The following table gives calculated mean nearest-neighbour distance and surface energy for 8 films with (110) faces. The calculations used PET-OMat-S as implemented in UPET.

| crystal | crystal structure | film | mean nearest-neighbour distance (Å) | surface energy (J/m²) |
|---|---|---|---|---|
| Nb8In(110) | I4/mmm | 6.9 Å | 2.8148 | 2.242 |
| Nb3Al8(110) | C2/m | 7.1 Å | 2.6844 | 1.854 |
| IrRu(110) | P4/mmm | 5.7 Å | 2.6568 | 3.155 |
| InP(110) | zinc blende | 6.2 Å | 2.5601 | 0.616 |
| RuSi(110) | CsCl type | 6.2 Å | 2.5061 | 1.601 |
| Cu(110) | fcc | 8.9 Å | 2.4946 | 1.706 |
| NiPtSi(110) | half-Heusler | 9.7 Å | 2.3629 | 1.466 |
| NaPN2(110) | I-42d | 8.8 Å | 1.8091 | 1.377 |

Where the surface energy is higher, the mean nearest-neighbour distance is usually larger too. One departure from the trend concerns Cu(110) and InP(110). The surface energy is 1.706 J/m² for Cu(110) and 0.616 J/m² for InP(110), while the mean nearest-neighbour distance is 2.4946 Å and 2.5601 Å respectively, so the mean nearest-neighbour distance of Cu(110) is smaller. Of all entries, the highest surface energy belongs to IrRu(110) (3.155 J/m²) and the lowest surface energy to InP(110) (0.616 J/m²).